**Crystals with the cubic perovskite structure: calculated net spin moments per atom**

We calculated the net spin moments per atom of 12 crystals with the cubic perovskite structure at the SCAN level with VASP. The values are listed in the table below. The atomic positions and cell parameters used were those obtained from a previous PBEsol relaxation. The mean atomic mass requires no calculation, being determined by the composition of each crystal.

| crystal | net moment per atom (μB) | mean atomic mass (u) |
|---|---|---|
| NdCrO3 | 0.000 | 48.8 |
| NdNiO3 | 0.000 | 50.2 |
| RbCoF3 | 0.000 | 40.3 |
| RbFeF3 | 0.000 | 39.7 |
| CsMnF3 | 0.000 | 49.0 |
| VPbO3 | 0.200 | 61.2 |
| SrRuO3 | 0.400 | 47.3 |
| KCoF3 | 0.600 | 31.0 |
| LaFeO3 | 0.728 | 48.6 |
| PrVO3 | 0.800 | 48.0 |
| SmNiO3 | 1.200 | 51.4 |
| EuTiO3 | 1.391 | 49.6 |

The net spin moment per atom and the mean atomic mass do not appear to be correlated in any obvious way for these crystals. The 4 crystals that contain fluorine have a mean net spin moment per atom of 0.150 μB, compared with 0.590 μB for the remainder.